Below are minimum direct gaps of 8 crystals that contain nitrogen. None of the values is measured. They were computed in GPAW with SCAN. The structures were relaxed beforehand with PBE+D3(BJ). Unlike the other columns, the mean atomic mass is taken from the formula.

| crystal | structure | mean atomic mass (u) | minimum direct gap (eV) |
|---|---|---|---|
| AlBAsN | P-6m2 | 31.7 | 1.0 |
| AlBPN | P-6m2 | 20.7 | 1.1 |
| GaBPN | P-6m2 | 31.4 | 1.2 |
| LiH2N | Pccn | 5.7 | 3.8 |
| LiH2N | P4_2/ncm | 5.7 | 4.0 |
| LiH2N | Fddd | 5.7 | 4.0 |
| LiH2N | I-4 | 5.7 | 4.2 |
| LiH2N | P-42_1m | 5.7 | 4.4 |

The largest minimum direct gap belongs to LiH2N (P-42_1m), at 4.4 eV. The smallest belongs to AlBAsN, at 1.0 eV. Sorting by mean atomic mass roughly reverses the order by minimum direct gap. The crystals with a higher mean atomic mass mostly show a smaller minimum direct gap.

GaBPN and AlBPN form an exception. GaBPN has a higher mean atomic mass (31.4 u against 20.7 u). Its minimum direct gap is larger all the same (1.2 eV against 1.1 eV). Mean minimum direct gap: 1.1 eV for the 3 crystals that contain boron, 4.1 eV for all others.